**Band gaps of crystals that contain sulfur: calculated values**

The following table covers 8 crystals that contain sulfur. The band gaps given there were calculated in ABINIT with PW91. All structures had first been relaxed with PBEsol, and the calculations were made on those. The column for mean atomic mass requires no calculation, since it follows from the formula.

```
crystal,structure,mean atomic mass (u),band gap (eV)
CdPb3S4,R-3m,107.8,0.608
AuSbSeS,Amm2,107.4,0.000
HfSnS4,Pmmn,70.9,0.851
ZrHfS4,Pmmn,66.3,0.772
Zr3HfSi4S4,I4mm,57.7,0.000
ZnS,P6_3mc,48.7,2.215
ZnS,R3m,48.7,2.212
ZnS,zinc blende,48.7,2.179
```

The mean band gap is 2.202 eV for the 3 crystals that contain zinc, against 0.446 eV for the rest. There is a general tendency for the mean atomic mass to be lower where the band gap is larger. For HfSnS4 and Zr3HfSi4S4 the tendency is reversed. The band gap is 0.851 eV for HfSnS4 and 0.000 eV for Zr3HfSi4S4, while the mean atomic mass is 70.9 u and 57.7 u, so that the mean atomic mass of HfSnS4 is higher despite its larger band gap.